# Calculated electron affinity, minimum direct gap and ionisation energy, films that contain oxygen

8 films that contain oxygen, each with its electron affinity, minimum direct gap and ionisation energy. The numbers come from my PBE0 calculations in the unnamed code. Structural relaxation was done separately, with r2SCAN.

| crystal | crystal structure | film | electron affinity (eV) | minimum direct gap (eV) | ionisation energy (eV) |
|---|---|---|---|---|---|
| KSbO3(10-11) | R-3 | 18.2 Å | 1.26 | 5.04 | 6.30 |
| YPO4(110) | I4_1/amd | 9.7 Å | 1.73 | 7.17 | 8.90 |
| Zn2SiO4(010) | Pbam | 9.4 Å | 2.38 | 4.59 | 6.97 |
| NbAlO4(010) | Pbcn | 16.9 Å | 3.33 | 4.99 | 8.27 |
| SrBiClO2(100) | Cmcm | 11.4 Å | 3.63 | 3.58 | 7.21 |
| ZrSO(100) | P4/nmm | 10.7 Å | 3.78 | 3.11 | 6.89 |
| Sr2GaSbO6(100) | I4/m | 11.0 Å | 4.09 | 3.33 | 7.41 |
| CdSnO3(11-20) | R-3 | 11.0 Å | 4.87 | 3.30 | 8.17 |

A larger electron affinity tends to go with a smaller minimum direct gap, though not in every case. Compare YPO4(110) and KSbO3(10-11). The electron affinity of YPO4(110) is larger (1.73 eV against 1.26 eV), but its minimum direct gap, 7.17 eV, is larger than that of KSbO3(10-11), 5.04 eV. Of all entries, YPO4(110) has the largest minimum direct gap (7.17 eV) and ZrSO(100) the smallest (3.11 eV).